The table below lists the elastic constant C44, lattice parameter c and estimated Vickers hardness of 6 crystals of space group I-4m2 that contain nitrogen. All values were calculated with PBEsol in GPAW.

| crystal | C44 (GPa) | c (Å) | estimated Vickers hardness (GPa) |
|---|---|---|---|
| In3As2N | 34.7 | 16.93 | 4.25 |
| AlIn2AsN2 | 26.5 | 15.01 | 4.38 |
| Al2InAs2N | 39.5 | 15.42 | 5.40 |
| Al2InP2N | 51.1 | 15.08 | 6.65 |
| Al3As2N | 52.7 | 15.18 | 6.99 |
| Al3PN2 | 94.2 | 13.82 | 10.61 |

Al3PN2 has the highest elastic constant C44 in the table (94.2 GPa), while the lowest elastic constant C44 belongs to AlIn2AsN2 (26.5 GPa). When the crystals are compared, those with a higher elastic constant C44 usually also show a higher estimated Vickers hardness, though there may be exceptions. In3As2N and AlIn2AsN2 go against this tendency. In3As2N has the higher elastic constant C44 of the two (34.7 GPa against 26.5 GPa), but its estimated Vickers hardness (4.25 GPa) is lower than that of AlIn2AsN2 (4.38 GPa). Whether all of these crystals can be made is not something these calculations can show. Some of them exist only on paper.